Log entry, point defects in crystals that contain nitrogen: change in volume per atom and gap between filled and empty levels

We ran HSE06 calculations in the unnamed plane-wave code on 10 point defects in crystals that contain nitrogen and collected their change in volume per atom and gap between filled and empty levels in the table below.

| crystal | crystal structure | defect | change in volume (%) | gap between filled and empty levels (eV) |
|---|---|---|---|---|
| LiH3C3N3ClO3 | R3m | Br-doped, cell of 56 atoms | 2.47 | 5.99 |
| AgCSN | Pnnm | Se-doped, cell of 64 atoms | 0.77 | 3.38 |
| Hf2CN4 | P-3m1 | Sn-doped, cell of 28 atoms | 0.72 | 2.86 |
| Si2N2O | Cmc2_1 | W-doped, cell of 60 atoms | 1.58 | 2.72 |
| BN | wurtzite | Ni-doped, cell of 72 atoms | 2.08 | 2.35 |
| Y2C3N6 | C2/m | Al-doped, cell of 33 atoms | 1.08 | 2.08 |
| Mg2InPN4 | Pmn2_1 | Ge-doped, cell of 64 atoms | -0.60 | 0.71 |
| InN | wurtzite | 4.17% Mn | -0.95 | 0.50 |
| SiN2 | Pa-3 | Tl-doped, cell of 48 atoms | 4.01 | 0.00 |
| Si3N4 | P6_3/m | 16.7% Nb | 8.04 | 0.00 |

We see no clear connection between the gap between filled and empty levels and the change in volume per atom in these crystals. The mean gap between filled and empty levels is 3.58 eV among the 4 crystals that contain carbon and 1.05 eV among the rest.